## Survey of lattice parameter a, product of resistivity and mean free path and maximum zone-centre phonon frequency without LO shift across crystals of space group P-3m1 that contain tungsten

The following 6 crystals of space group P-3m1 that contain tungsten were calculated with PBEsol. The program was the unnamed code. The table shows their lattice parameter a, product of resistivity and mean free path and maximum zone-centre phonon frequency without LO shift.

| crystal | a (Å) | resistivity × mean free path (×10⁻¹⁶ Ω m²) | max. phonon at Γ, no LO shift (cm⁻¹) |
|---|---|---|---|
| Zr2WN3 | 3.17 | 7.07 | 546.4 |
| TaW2 | 4.51 | 8.59 | 193.5 |
| HfW2C3 | 3.12 | 8.81 | 668.5 |
| W2Mo | 4.45 | 7.27 | 230.8 |
| NbW2 | 4.51 | 7.87 | 240.5 |
| VWC2 | 2.88 | 7.85 | 704.0 |

The table gives no sign of a clear link between the lattice parameter a and the product of resistivity and mean free path. Among these crystals, the product of resistivity and mean free path of HfW2C3 is largest, namely 8.81 ×10⁻¹⁶ Ω m². That of Zr2WN3 is smallest, namely 7.07 ×10⁻¹⁶ Ω m².